Volume per atom, density and formation energy of crystals that contain tellurium

The following table gathers the volume per atom, density and formation energy of 12 crystals that contain tellurium. All values come from calculations with PW91, carried out in SIESTA.

```
crystal     structure  volume per atom (Å³)  density (g/cm³)  formation energy (eV/atom)
MgTe         wurtzite                  35.0              3.6                     -0.9087
MgCd2Te3         P3m1                  35.2              5.0                     -0.5367
Ba4GeTe4Se        R3m                  38.9              5.2                     -1.5584
Na4Au2TeC        Amm2                  24.6              5.3                     -0.0806
GaAgTe2         I-42d                  32.1              5.6                     -0.2481
NaBiTe2          R-3m                  33.7              6.0                     -0.5767
CdHgTeSe          R3m                  33.3              6.5                     -0.3999
LiBiTe2          R-3m                  30.0              6.5                     -0.5568
CdHg4Te5        I-4m2                  36.6              7.0                     -0.2758
Fe2TeSe         P-3m1                  18.4              7.2                      0.0871
Hg6Te2SeS3       P3m1                  29.7              7.6                     -0.3287
Ni2TeSe         P-3m1                  17.1              7.9                     -0.0561
```

On the whole, crystals with a higher formation energy tend to have a smaller volume per atom, although the trend is not without exceptions. CdHg4Te5 is one case that doesn't fit. Its formation energy of -0.2758 eV/atom is higher than the -0.5568 eV/atom of LiBiTe2. Its volume per atom of 36.6 Å³ is larger than the 30.0 Å³ of LiBiTe2. We see the same kind of departure in MgCd2Te3 and NaBiTe2. Of the two, MgCd2Te3 has the higher formation energy, with -0.5367 eV/atom against -0.5767 eV/atom for NaBiTe2, and yet the volume per atom of MgCd2Te3, 35.2 Å³, is larger than that of NaBiTe2, 33.7 Å³.